Calculated values of substitution energy, change in volume per atom and maximum gap near the Fermi level are given for 8 aluminium-doped crystals. All calculations were carried out in VASP at the PBEsol level.

| crystal | crystal structure | defect | substitution energy (eV) | change in volume (%) | max. gap near the Fermi level (eV) |
|---|---|---|---|---|---|
| Sc2GaInO6 | R3 | Al-doped, cell of 40 atoms | −2.81 | −0.774 | 3.343 |
| Zn2CdS3 | P3m1 | Al-doped, cell of 24 atoms | 0.10 | −0.536 | 1.654 |
| GaN | wurtzite | Al-doped, cell of 36 atoms | −1.75 | −0.437 | 2.019 |
| GaBAs2 | R3m | Al-doped, cell of 28 atoms | −0.10 | 0.220 | 0.335 |
| Ge3N4 | P6_3/m | Al-doped, cell of 28 atoms | −1.07 | 0.358 | 2.185 |
| ZnCu2GeSe4 | I-4 | Al-doped, cell of 32 atoms | 0.00 | 0.973 | 0.209 |
| MgZn2O3 | P-3m1 | Al-doped, +3% biaxial strain in the (0001) plane, cell of 24 atoms | 0.91 | 1.010 | 1.254 |
| Si3N4 | P6_3/m | Al-doped, cell of 28 atoms | 1.53 | 1.611 | 4.141 |

The lowest substitution energy was calculated for Al-doped Sc2GaInO6, −2.81 eV, whereas Al-doped Si3N4 reaches the highest substitution energy in the set, 1.53 eV. In general, the substitution energy is higher where the change in volume per atom is larger. Compare Al-doped Ge3N4 and Al-doped Zn2CdS3: the change in volume per atom is larger for Al-doped Ge3N4 (0.358 % against −0.536 %), whereas the substitution energy of Al-doped Ge3N4 is lower (−1.07 eV against 0.10 eV). This does not follow the tendency. Separating the 3 crystals that contain gallium from the others gives mean substitution energies of −1.55 eV and 0.29 eV, respectively.